## Computed values of formation energy and volume per atom for crystals of three elements

Listed here are 9 crystals of three elements together with their formation energy and volume per atom, each calculated with MACE-MPA-0 in MACE 0.3.16.

```
crystal	structure	formation energy (eV/atom)	volume per atom (Å³)
CrWN2	P6_3/mmc	-0.384	9.4
BeCo2Si	Heusler	-0.596	9.6
Ti3NbO8	P2/m	-3.042	11.1
Co2Ni9Pt	P4/mmm	-0.015	11.4
Al3AsN2	Cmc2_1	-0.960	13.7
InCo2Sb	P2_1	0.133	15.8
InPt5As	P4/mmm	-0.344	16.7
LiInSe	P4/mmm	-0.497	26.3
Ba3Ca2Bi3	P-4m2	-0.653	41.8
```

The formation energy ranges from -3.042 eV/atom for Ti3NbO8 to 0.133 eV/atom for InCo2Sb. Within this set, the formation energy shows no evident dependence on the volume per atom. For the 3 entries that contain cobalt, the formation energy averages -0.159 eV/atom. The remaining entries average -0.980 eV/atom.